# Maximum atomic spin moment and density of states near the Fermi level for a set of crystals that contain neodymium

The table lists the maximum atomic spin moment and density of states near the Fermi level of 11 crystals that contain neodymium, calculated with WC in FLEUR. All structures were relaxed with PBEsol before these calculations.

```
crystal                    max. spin moment of an atom (μB)  DOS within 0.2 eV of the Fermi level (states/eV per atom)
NdPd2Si2 (I4/mmm)                                      3.18                                                      3.334
KNdTe2 (R-3m)                                          3.21                                                      3.986
RbNdTe2 (R-3m)                                         3.21                                                      3.996
CsNdTe2 (R-3m)                                         3.21                                                      4.012
NdMnO3 (cubic perovskite)                              3.21                                                      1.608
NdTlTe2 (R-3m)                                         3.22                                                      4.043
NdCrO3 (cubic perovskite)                              3.23                                                      1.500
NdAuPb (P6_3mc)                                        3.29                                                      5.649
NdAuPb (P6_3/mmc)                                      3.43                                                      4.068
NdAuPb (P-3m1)                                         3.45                                                      5.496
Li3Nd2Ag (R-3m)                                        3.69                                                      4.719
```

Where the maximum atomic spin moment is larger, the density of states near the Fermi level is usually higher as well. NdCrO3 and RbNdTe2 run against this tendency: NdCrO3 has the larger maximum atomic spin moment (3.23 μB against 3.21 μB), yet its density of states near the Fermi level is lower (1.500 states/eV per atom against 3.996 states/eV per atom).